Results for sheets that contain niobium: density of states near the Fermi level and work function

For 7 sheets that contain niobium, the density of states near the Fermi level and work function were calculated with PBE, using VASP 6.6.1. The results are given in the table below. Structural relaxation was done in advance with PBEsol, and these calculations start from the relaxed structures.

| crystal | DOS within 0.2 eV of the Fermi level (states/eV per atom) | work function (eV) |
|---|---|---|
| NbTeSe | 0.956 | 5.029 |
| Nb3Se4S2 | 0.604 | 4.991 |
| Nb3Se2S4 | 0.769 | 5.808 |
| NbWS4 | 0.454 | 5.885 |
| NbMoTe4 | 0.721 | 4.957 |
| NbSe2 | 0.866 | 5.502 |
| Nb2SnS6 | 0.210 | 5.495 |

The work function does not follow the density of states near the Fermi level in any clear way across this set. Of the crystals in the table, 4 contain sulfur. Their mean work function is 5.545 eV, while the remaining crystals average 5.163 eV. Of the crystals in the table, NbWS4 has the largest work function, at 5.885 eV, and NbMoTe4 has the smallest, at 4.957 eV.